# Calculated values: band gap and ionisation energy of films with (10-10) faces

We calculated the band gap and ionisation energy of 8 films with (10-10) faces with RPBE in SIESTA. The table collects the results. The structures had been relaxed with PBEsol before these calculations.

| crystal | crystal structure | film | band gap (eV) | ionisation energy (eV) |
|---|---|---|---|---|
| AlGa3In2As6(10-10) | P31m | 18.4 Å | 0.968 | 4.7 |
| Ge(10-10) | R-3 | 6.4 Å, H-capped | 1.062 | 4.7 |
| Sr4Se3S(10-10) | R-3m | 6.3 Å | 1.385 | 3.8 |
| Ga3As2P(10-10) | P6_3mc | 3.4 Å | 2.010 | 5.1 |
| MgS(10-10) | P6_3mc | 10.4 Å | 2.664 | 5.8 |
| SiC(10-10) | P6_3mc | 5.3 Å, H-capped | 3.287 | 5.1 |
| BN(10-10) | wurtzite | 11.0 Å | 3.861 | 6.3 |
| K2GeF6(10-10) | P-3m1 | 19.5 Å | 6.163 | 7.0 |

In the table, the largest band gap belongs to K2GeF6(10-10) (6.163 eV) and the smallest band gap to AlGa3In2As6(10-10) (0.968 eV). A larger band gap mostly goes with a higher ionisation energy. Compared with AlGa3In2As6(10-10), Sr4Se3S(10-10) has the larger band gap (1.385 eV against 0.968 eV), yet its ionisation energy is lower, at 3.8 eV against 4.7 eV.